# Calculated longitudinal speed of sound, formation energy and Poisson's ratio for crystals that contain selenium

The table below lists the longitudinal speed of sound, formation energy and Poisson's ratio of 12 crystals that contain selenium, all calculated with LDA in the unnamed plane-wave code.

```
crystal     structure  longitudinal speed of sound (km/s)  formation energy (eV/atom)  Poisson's ratio
Cd6TeSe3S2       P3m1                                3.72                       -0.54             0.38
Ba4Se3S5           P1                                3.62                       -1.53             0.36
Li3PSe2S2        Fmm2                                4.15                       -0.90             0.36
Sn2Pb2Se3S     I4/mmm                                3.77                       -0.50             0.27
GeSe        rock salt                                4.84                       -0.24             0.20
Sn2SeS3          R-3m                                4.00                       -0.46             0.24
GeSnSeS3         C2/m                                4.29                       -0.36             0.25
ZnCd2Te2Se       Imm2                                3.58                       -0.42             0.35
GeSn3Se2S6       C2/m                                4.16                       -0.41             0.24
In4SeS5            C2                                4.67                       -0.63             0.37
Mg2HgSeS2          Cm                                4.22                       -1.02             0.37
Li3PSeS3           Cm                                4.63                       -0.97             0.35
```

Compare the formation energy with the Poisson's ratio: where the first is higher, the second is usually lower. Cd6TeSe3S2 and Ba4Se3S5 go against this. The formation energy is higher for Cd6TeSe3S2 (-0.54 eV/atom) than for Ba4Se3S5 (-1.53 eV/atom), whereas the Poisson's ratio of Cd6TeSe3S2, 0.38, is higher than that of Ba4Se3S5, 0.36. Among the crystals that contain germanium, 3 in number, the formation energy averages -0.34 eV/atom. The other crystals average -0.77 eV/atom. No crystal in the table exceeds GeSe in formation energy (-0.24 eV/atom), and none falls below Ba4Se3S5 (-1.53 eV/atom).